# Crystals that contain palladium: volume per atom, shear modulus and Poisson's ratio

Using LAMMPS 22 Jul 2025 at the EAM level, we obtained the volume per atom, shear modulus and Poisson's ratio of 11 crystals that contain palladium, as listed below.

```
crystal	structure	volume per atom (Å³)	shear modulus (GPa)	Poisson's ratio
Ni2Pd	C2/c	12.4	49.49	0.3495
Ni7Pd	Fm-3m	11.5	75.49	0.3128
Fe2Co6Ni6PdPt	I-42m	11.5	60.57	0.3446
CoNiPd	I4mm	12.5	55.86	0.3472
NiPd3	C2/c	14.0	51.31	0.3720
CoNi2PdPt	Pm	12.5	57.19	0.3633
Ni3PdPt4	P4mm	13.3	62.81	0.3707
Fe2CoPd3	Amm2	13.3	46.78	0.3721
CoNi4PdPt2	Pmmm	12.2	58.26	0.3678
Ni3Pd	I4/mmm	12.0	59.71	0.3315
ZrCu4Pd3	Im-3m	14.3	25.57	0.4079
```

Across the table, Poisson's ratio and volume per atom broadly rise together. Exceptions do occur. CoNi4PdPt2 has a higher Poisson's ratio than CoNiPd (0.3678 against 0.3472), yet its volume per atom is smaller (12.2 Å³ against 12.5 Å³). The Poisson's ratio ranges from 0.3128 for Ni7Pd to 0.4079 for ZrCu4Pd3.